# Computed mean nearest-neighbour distance, band gap and density across crystals that contain aluminium

For 10 crystals that contain aluminium, the mean nearest-neighbour distance, band gap and density were calculated with PBEsol+D3(BJ) using GPAW, and the results are given below.

```
crystal       structure  mean nearest-neighbour distance (Å)  band gap (eV)  density (g/cm³)
Al2O3              R-3c                                1.860          6.079             3.97
AlN           rock salt                                2.013          4.659             4.17
Al3AsP2            P3m1                                2.366          1.165             2.90
AlGaIn2AsP3          Cm                                2.414          1.060             4.50
AlTlAsP             R3m                                2.421          0.335             5.81
Al2In2SbP3         Amm2                                2.441          0.653             4.29
Al2GaSb3           P3m1                                2.629          0.684             4.82
NaAlSi           P4/nmm                                2.699          0.000             2.21
LiAl3        Cu3Au type                                2.796          0.000             2.36
Al2Pb         CdI2 type                                2.890          0.000             6.90
```

The band gap generally runs against the mean nearest-neighbour distance: a larger mean nearest-neighbour distance mostly comes with a smaller band gap. Compare Al2GaSb3 and AlTlAsP: the mean nearest-neighbour distance is 2.629 Å for Al2GaSb3 and 2.421 Å for AlTlAsP, yet the band gap of Al2GaSb3, 0.684 eV, is larger than that of AlTlAsP, 0.335 eV.